# Calculated gap between filled and empty levels, maximum atomic spin moment and defect formation energy for a set of aluminium vacancies

The following table summarizes calculated gap between filled and empty levels, maximum atomic spin moment and defect formation energy for 13 aluminium vacancies. The calculations employed r2SCAN as implemented in VASP.

| crystal | crystal structure | defect | gap between filled and empty levels (eV) | max. spin moment of an atom (μB) | defect formation energy (eV) |
|---|---|---|---|---|---|
| Na7Al3O8 | P-1 | Al vacancy (site 1 of 3), cell of 35 atoms | 0.33 | 0.732 | 12.312 |
| YAlO3 | Pnma | Al vacancy, cell of 39 atoms | 0.00 | 0.450 | 13.196 |
| Al2CO | P-6m2 | Al vacancy (next to 3 C and 2 O), cell of 31 atoms | 0.00 | 0.153 | 5.999 |
| ZnAl2Se4 | I-4 | Al vacancy (site 1 of 2), cell of 34 atoms | 0.77 | 0.287 | 4.406 |
| Al2AsP | R3m | Al vacancy (next to 1 As and 3 P), cell of 27 atoms | 0.29 | 0.302 | 5.210 |
| ZnAl3GaCdO8 | R3m | Al vacancy, cell of 27 atoms | 0.00 | 0.525 | 12.128 |
| AlN | wurtzite | Al vacancy, cell of 47 atoms | 0.99 | 0.468 | 9.553 |
| AlIn2PN2 | Cm | Al vacancy (next to 1 N), cell of 35 atoms | 0.05 | 0.589 | 5.651 |
| AlGa2N3 | Imm2 | Al vacancy, cell of 29 atoms | 0.64 | 0.487 | 9.419 |
| Al4Ga2Sb5As | P3m1 | Al vacancy (site 2 of 4), cell of 35 atoms | 0.00 | 0.105 | 2.652 |
| Al3InO6 | R3 | Al vacancy (site 2 of 3), cell of 39 atoms | 0.08 | 0.526 | 12.960 |
| Al2Se3 | Cc | Al vacancy (site 2 of 2), cell of 29 atoms | 0.23 | 0.222 | 1.851 |
| Al3GaO6 | Cm | Al vacancy (site 1 of 3), cell of 29 atoms | 0.45 | 0.641 | 13.250 |

The maximum atomic spin moment ranges from 0.105 μB for the Al vacancy in Al4Ga2Sb5As to 0.732 μB for the Al vacancy in Na7Al3O8. In general, the maximum atomic spin moment is larger where the defect formation energy is higher, although the relation is not strict. This tendency is not without exceptions. Although the Al vacancy in YAlO3 has the higher defect formation energy (13.196 eV against 5.651 eV for the Al vacancy in AlIn2PN2), its maximum atomic spin moment of 0.450 μB is smaller than that of the Al vacancy in AlIn2PN2, 0.589 μB.

The energies listed correspond to neutral defects, with the pure elements serving as the reservoir for exchanged atoms.